For 15 crystals of four elements, the longitudinal speed of sound, transverse speed of sound, volume per atom and bulk modulus were calculated with PET-MAD-S 1.6 using UPET. The values are given below.

| crystal | longitudinal speed of sound (km/s) | transverse speed of sound (km/s) | volume per atom (Å³) | bulk modulus (GPa) |
|---|---|---|---|---|
| ScAl4GaN6 (Cm) | 9.19 | 5.14 | 11.2 | 187.3 |
| Zr2VCN2 (P3m1) | 7.98 | 4.70 | 11.2 | 230.6 |
| Ru2Mo2P3C (P3m1) | 6.89 | 3.75 | 13.1 | 226.3 |
| Hf2NbWO8 (P1) | 5.87 | 2.98 | 11.0 | 215.5 |
| Al2GaSb2P (Imm2) | 4.90 | 2.80 | 26.1 | 57.3 |
| ScZr5VTe2 (Amm2) | 4.81 | 2.59 | 21.7 | 97.8 |
| MgZnCd2S4 (P3m1) | 4.71 | 2.22 | 23.2 | 61.6 |
| In6SbAs3P2 (P3m1) | 4.12 | 2.19 | 28.5 | 56.2 |
| PdPtSbAs (P3m1) | 3.63 | 1.48 | 19.3 | 110.0 |
| MgCdTeSe (P3m1) | 3.55 | 1.70 | 31.1 | 40.2 |
| Zn3HgTe3Se (Cm) | 3.47 | 1.84 | 28.7 | 46.8 |
| CdCu2SnTe4 (Aem2) | 3.30 | 1.60 | 30.5 | 44.3 |
| CaCdBiF (P4/nmm) | 3.26 | 1.71 | 22.7 | 46.9 |
| Cd2Sn2Bi3Sb (C2) | 2.95 | 1.52 | 37.3 | 38.0 |
| Cd5PbTeSe5 (Cm) | 2.72 | 1.11 | 30.8 | 33.3 |

On the whole, transverse speed of sound increases along with longitudinal speed of sound: where the longitudinal speed of sound is higher, the transverse speed of sound is usually higher too. A counterexample is given by PdPtSbAs and CaCdBiF. Although PdPtSbAs has the higher longitudinal speed of sound (3.63 km/s against 3.26 km/s), a lower transverse speed of sound is obtained for it (1.48 km/s against 1.71 km/s). The lowest longitudinal speed of sound is obtained for Cd5PbTeSe5 (2.72 km/s) and the highest longitudinal speed of sound for ScAl4GaN6 (9.19 km/s).